For 9 crystals that contain sodium we calculated the band gaps with optB86b-vdW, using VASP, and the results are collected in the following table. The calculations start from structures that had already been relaxed with PBE. Note for the mean atomic mass: it comes from the formula alone, not from the calculations.

```
crystal      structure  mean atomic mass (u)  band gap (eV)
NaYF4             R-3m                  31.3            6.7
NaNbO3             R3c                  32.8            2.9
Ba2NaTa3O10     P4/mmm                  62.5            2.1
Na2TaNbO6         P4/m                  41.6            1.9
Cs2NaMoF6        Fm-3m                  49.9            1.9
NaNbO3          P4/mbm                  32.8            1.7
NaCuO           I4/mmm                  34.2            1.3
NaInSe          P4/mmm                  72.3            0.0
NaGaTeSe        P4/mmm                  74.8            0.0
```

Crystals with a larger band gap mostly have a lower mean atomic mass. The tendency does not hold everywhere. Compare Ba2NaTa3O10 and NaNbO3 (P4/mbm): the band gap is 2.1 eV for Ba2NaTa3O10 and 1.7 eV for NaNbO3 (P4/mbm), while the mean atomic mass is 62.5 u for Ba2NaTa3O10 and 32.8 u for NaNbO3 (P4/mbm), so the mean atomic mass of Ba2NaTa3O10 is higher. We find a further case in Cs2NaMoF6 and NaCuO. With 1.9 eV, the band gap of Cs2NaMoF6 is larger than the 1.3 eV of NaCuO, yet the mean atomic mass of Cs2NaMoF6, 49.9 u, is higher than that of NaCuO, 34.2 u.